For 11 crystals that contain platinum, the Young's modulus and Poisson's ratio listed here were calculated with EAM, using LAMMPS 22 Jul 2025.

```
crystal	Young's modulus (GPa)	Poisson's ratio
CoPt3 (Cu3Au type)	221.3	0.370
Ta2PtW (Ama2)	206.7	0.342
FePd3Pt4 (P-4m2)	192.4	0.377
CoNiPd2Pt2 (P2_1/m)	175.3	0.371
FeNi2Pt (Heusler)	164.8	0.366
Co2NiPt (Cmmm)	164.6	0.360
Ta2Pt (I4/mcm)	162.5	0.361
FeCoNi2Pt4 (Pmmm)	159.7	0.378
Fe3Ni4Pt (I4/mmm)	154.4	0.352
AgPt (P4/mmm)	146.3	0.373
NiCu7Ag2Pt2 (Pmmm)	90.3	0.360
```

Here the Poisson's ratio and the Young's modulus appear to vary independently of each other. Despite almost equal Poisson's ratios, 0.361 for Ta2Pt and 0.360 for NiCu7Ag2Pt2, the two differ clearly in Young's modulus: 162.5 GPa against 90.3 GPa.